The table below lists the maximum atomic spin moment and gap between filled and empty levels of 8 point defects in crystals that contain antimony, all calculated with HSE06 in VASP. For the geometry, we relied on structures that had already been relaxed with r2SCAN.

```
crystal      crystal structure                                      defect  max. spin moment of an atom (μB)  gap between filled and empty levels (eV)
MnSb2F12                     –                               25% Sn, sheet                               4.6                                       1.4
CdSbS2Br                  C2/m                                    16.7% Se                               0.1                                       0.0
Al2In2Sb3As               Pmm2                                      25% Ti                               0.9                                       0.7
Mg6SbAs3                    Cm  Mg vacancy (site 6 of 6), cell of 29 atoms                               0.0                                       0.0
Li3SbS3                    R-3                  Mg-doped, cell of 28 atoms                               0.2                                       0.4
Mg2InSbN4               Pmn2_1                  Ge-doped, cell of 32 atoms                               0.4                                       0.5
Mg2BiSb3O12               Cmm2  Mg vacancy (site 1 of 2), cell of 35 atoms                               0.5                                       0.3
In4Sb3As                 P-43m                  Pb-doped, cell of 32 atoms                               0.0                                       0.0
```

If you sort the crystals by gap between filled and empty levels, the maximum atomic spin moment generally climbs along with it, if not at every single step. Not all crystals follow this pattern. The gap between filled and empty levels is larger for Mg-doped Li3SbS3 (0.4 eV) than for the Mg vacancy in Mg2BiSb3O12 (0.3 eV), whereas the maximum atomic spin moment of Mg-doped Li3SbS3 (0.2 μB) is smaller than that of the Mg vacancy in Mg2BiSb3O12 (0.5 μB).